We look at 12 crystals of space group I4/mmm in this table. The formation energy, mean nearest-neighbour distance and density were calculated with PET-MAD-S 1.6, using UPET.

<table>
<tr><th>crystal</th><th>formation energy (eV/atom)</th><th>mean nearest-neighbour distance (Å)</th><th>density (g/cm³)</th></tr>
<tr><td>BaSrBi</td><td>−0.9500</td><td>3.4554</td><td>5.804</td></tr>
<tr><td>Pb4P</td><td>0.1150</td><td>3.1856</td><td>9.871</td></tr>
<tr><td>AgAu3</td><td>−0.0258</td><td>2.9224</td><td>16.371</td></tr>
<tr><td>Li3Zn</td><td>−0.0923</td><td>2.8490</td><td>2.172</td></tr>
<tr><td>Nb7W</td><td>−0.0064</td><td>2.8427</td><td>9.675</td></tr>
<tr><td>ZrZn3</td><td>−0.2692</td><td>2.7619</td><td>7.291</td></tr>
<tr><td>ZnHg3Se2S2</td><td>−0.2158</td><td>2.6466</td><td>8.580</td></tr>
<tr><td>Y2Sc3N5</td><td>−2.0568</td><td>2.2597</td><td>4.971</td></tr>
<tr><td>Y3AlN4</td><td>−1.6426</td><td>2.1980</td><td>5.293</td></tr>
<tr><td>Ti3MoC4</td><td>−0.8354</td><td>2.1598</td><td>5.866</td></tr>
<tr><td>NaLi2F3</td><td>−3.0544</td><td>1.9874</td><td>2.673</td></tr>
<tr><td>Cu2PdH2</td><td>0.0600</td><td>1.7840</td><td>8.997</td></tr>
</table>

Crystals with a higher density tend to have a higher formation energy as well. The tendency does not always hold. For BaSrBi the density is 5.804 g/cm³, for Li3Zn it is 2.172 g/cm³. The formation energy of BaSrBi is −0.9500 eV/atom, which is lower than the −0.0923 eV/atom of Li3Zn. Compare AgAu3 with Cu2PdH2 as well. For AgAu3, the density is higher: 16.371 g/cm³ against 8.997 g/cm³. The formation energy of AgAu3 is lower all the same, with −0.0258 eV/atom against 0.0600 eV/atom. Pb4P has the highest formation energy in the table, at 0.1150 eV/atom. NaLi2F3 has the lowest formation energy, at −3.0544 eV/atom.